The following values of defect formation energy and maximum shift of a host atom were computed for 14 point defects in crystals that contain phosphorus. All calculations were performed with PBE in the unnamed code.

```
crystal     crystal structure                                                      defect  defect formation energy (eV)  max. shift of a host atom (Å)
GaInAsP                    Cm  P-on-As antisite (next to 1 Ga and 3 In), cell of 36 atoms                        −0.058                          0.070
BaCaGa4P4               P-3m1                           Ca interstitial, cell of 31 atoms                         0.098                          0.284
Sn4As3P                 Pm-3m                                As vacancy, cell of 31 atoms                         0.899                          0.013
Zn3P2                P4_2/nmc                            H interstitial, cell of 41 atoms                         1.108                          0.749
CaMgHf2P4              P4/mmm                         Mg-on-Hf antisite, cell of 64 atoms                         2.188                          0.121
In4AsP3                 P-43m                                As vacancy, cell of 31 atoms                         2.586                          0.262
WP                       Pnma                                 P vacancy, cell of 31 atoms                         3.031                          0.098
Al2Ga5As6P                R3m                  As vacancy (site 1 of 6), cell of 41 atoms                         3.104                          0.550
In5As3P2                 Imm2                 In vacancy (next to 4 As), cell of 29 atoms                         3.313                          0.396
Al2PN                    P3m1                                 N vacancy, cell of 35 atoms                         3.377                          0.457
NiMoP2               P6_3/mmc                          P-on-Mo antisite, cell of 32 atoms                         3.593                          0.097
GaP               zinc blende                                Ga vacancy, cell of 31 atoms                         4.370                          0.095
NbPO5                  P4/nmm                   O vacancy (next to 1 P), cell of 27 atoms                         4.412                          0.263
NbP                    I4_1md                           Nb interstitial, cell of 37 atoms                         8.120                          0.488
```

Of the crystals listed, the H interstitial in Zn3P2 has the largest maximum shift of a host atom (0.749 Å), while the As vacancy in Sn4As3P has the smallest maximum shift of a host atom (0.013 Å). When the maximum shift of a host atom is compared with the defect formation energy, no consistent pattern is found for these crystals. The defects are neutral, and their energies are given for atoms exchanged with the pure elements.